### Defect formation energy and outward shift of the neighbours of point defects in crystals that contain gallium

Calculations with PET-MAD-S 1.6, performed in UPET 0.3.1, provide the defect formation energy and outward shift of the neighbours of the 13 point defects in crystals that contain gallium gathered in the following table.

```
crystal      crystal structure                                                       defect  defect formation energy (eV)  mean outward shift of neighbours (Å)
GaInN2                    P3m1          N vacancy (next to 1 Ga and 3 In), cell of 35 atoms                           0.9                                −0.079
AlGaIn2O6                   Cm            Al-on-In antisite (6-fold site), cell of 30 atoms                          −3.3                                −0.148
GaInBAs3                  P3m1                          In-on-Ga antisite, cell of 24 atoms                           0.6                                 0.118
Ga2SbAs                    R3m                                 Sb vacancy, cell of 51 atoms                           2.7                                −0.287
Ga2PN                      R3m           Ga vacancy (next to 3 N and 1 P), cell of 27 atoms                           3.9                                 0.249
SrGa2H2                  P-3m1                                 Ga vacancy, cell of 29 atoms                           2.3                                 0.515
Ga2In2SbAs3                R3m  As-on-In antisite (next to 3 As and 1 Sb), cell of 32 atoms                           1.7                                −0.028
GaInAs2                    R3m         As vacancy (next to 3 Ga and 1 In), cell of 27 atoms                           3.0                                 0.117
Ga6Bi5Sb                  Pmm2                   Ga vacancy (site 2 of 4), cell of 23 atoms                           1.6                                −0.285
AlGaIn2N4                  I-4            Ga-on-In antisite (site 1 of 2), cell of 32 atoms                          −0.8                                −0.143
Ga5BAs6                   Pmm2                   Ga vacancy (site 1 of 3), cell of 23 atoms                           3.4                                −0.168
AlGaAsN                   P3m1                   Ga vacancy (4-fold site), cell of 31 atoms                           0.9                                −0.277
GaIn2Sb3                  P3m1                          In-on-Ga antisite, cell of 24 atoms                          −0.1                                 0.113
```

- The outward shift of the neighbours ranges from −0.287 Å for the Sb vacancy in Ga2SbAs to 0.515 Å for the Ga vacancy in SrGa2H2.
- For these crystals, the defect formation energy and the outward shift of the neighbours appear to vary independently of one another.
- For the 3 entries that contain aluminium, the mean outward shift of the neighbours comes to −0.189 Å. The other entries average 0.027 Å.